**Crystals that contain tin, calculated maximum zone-centre phonon frequency without LO shift and elastic constant C11**

Calculations with SevenNet-l3i5 in SevenNet gave the maximum zone-centre phonon frequency without LO shift and elastic constant C11 shown here. The set covers 14 crystals that contain tin. Calculations of this kind do not show whether all of these crystals can be made. Some of them exist only on paper.

| crystal | structure | max. phonon at Γ, no LO shift (cm⁻¹) | C11 (GPa) |
|---|---|---|---|
| TiSiSn2O8 | I-4m2 | 912.52 | 282.7 |
| Hf2SiSnO8 | I-4m2 | 912.47 | 330.8 |
| SiSnC2 | P3m1 | 857.57 | 307.6 |
| RbLaSn2O6 | P4/mmm | 655.07 | 260.7 |
| CuSnO3 | R32 | 572.18 | 206.7 |
| La2HgSnO6 | R-3 | 565.84 | 160.8 |
| Si9Sn | I-4m2 | 444.09 | 139.1 |
| Sn2CO | R-3m | 375.72 | 176.2 |
| GaFe6Sn | P-6m2 | 236.44 | 189.8 |
| Mg2SnPI3 | P4/mmm | 217.06 | 93.9 |
| ZnNiSn2 | P-3m1 | 210.53 | 88.0 |
| Ni2PdSn | Heusler | 199.59 | 126.5 |
| Cu2HgSnSe4 | I-4 | 197.87 | 66.7 |
| CdAuSn2 | P-6m2 | 116.75 | 61.8 |

In most cases, where the maximum zone-centre phonon frequency without LO shift is higher, the elastic constant C11 is higher. La2HgSnO6 goes against this. Its maximum zone-centre phonon frequency without LO shift is higher than that of GaFe6Sn (565.84 cm⁻¹ against 236.44 cm⁻¹). Yet its elastic constant C11 is lower (160.8 GPa against 189.8 GPa).